# Films that contain lanthanum: band gap, mean nearest-neighbour distance and surface energy

These 6 films that contain lanthanum are listed with their band gap, mean nearest-neighbour distance and surface energy, which we calculated with r2SCAN+D3(BJ) in the unnamed plane-wave code.

| crystal | crystal structure | film | band gap (eV) | mean nearest-neighbour distance (Å) | surface energy (J/m²) |
|---|---|---|---|---|---|
| LaSbO4(100) | Pbcn | 8.1 Å | 3.1 | 2.014 | 1.46 |
| LaScO3(100) | Pnma | 5.8 Å | 3.8 | 2.079 | 1.43 |
| KLaHf2O6(100) | I-42m | 5.7 Å | 4.2 | 2.095 | 1.34 |
| LaSO(110) | Cmce | 8.0 Å | 2.3 | 2.197 | 1.16 |
| La4S3N2(100) | Pnnm | 13.6 Å | 0.7 | 2.497 | 1.35 |
| LaSe(110) | rock salt | 17.0 Å | 0.0 | 3.003 | 1.17 |

Looking at band gap, the range runs from 0.0 eV for LaSe(110) up to 4.2 eV for KLaHf2O6(100). On the whole, the crystals with a larger mean nearest-neighbour distance are the ones with a smaller band gap. Compare KLaHf2O6(100) and LaSbO4(100). The mean nearest-neighbour distance of KLaHf2O6(100) is larger (2.095 Å against 2.014 Å), but its band gap is larger (4.2 eV against 3.1 eV).